The data set covers 10 crystals of space group P2_1/c. For each crystal it gives formation energy, density and mean nearest-neighbour distance, calculated with PET-OMat-S using UPET.

```
crystal     formation energy (eV/atom)  density (g/cm³)  mean nearest-neighbour distance (Å)
CoAs2                           -0.309              7.4                                 2.34
CoP2                            -0.551              5.1                                 2.21
BaSnS2                          -1.305              4.3                                 2.76
CoAuTe4                         -0.107              8.7                                 2.61
ZrHfSi2                         -0.877              7.8                                 2.60
ZnCuS4                          -0.225              4.1                                 2.20
Rb2SrPbBr6                      -1.782              3.9                                 3.14
CoSb2                           -0.162              8.2                                 2.54
SrLiSbS3                        -1.185              3.5                                 2.58
SrSnS2                          -1.313              4.1                                 2.75
```

A higher density tends to go with a higher formation energy. ZrHfSi2 and ZnCuS4 are one exception to this. The density of ZrHfSi2 is higher (7.8 g/cm³ against 4.1 g/cm³). Its formation energy is lower (-0.877 eV/atom against -0.225 eV/atom). A further case runs against the tendency. For SrSnS2, the density is 4.1 g/cm³, and for SrLiSbS3 it is 3.5 g/cm³. The formation energy of SrSnS2 is lower, at -1.313 eV/atom compared to -1.185 eV/atom for SrLiSbS3.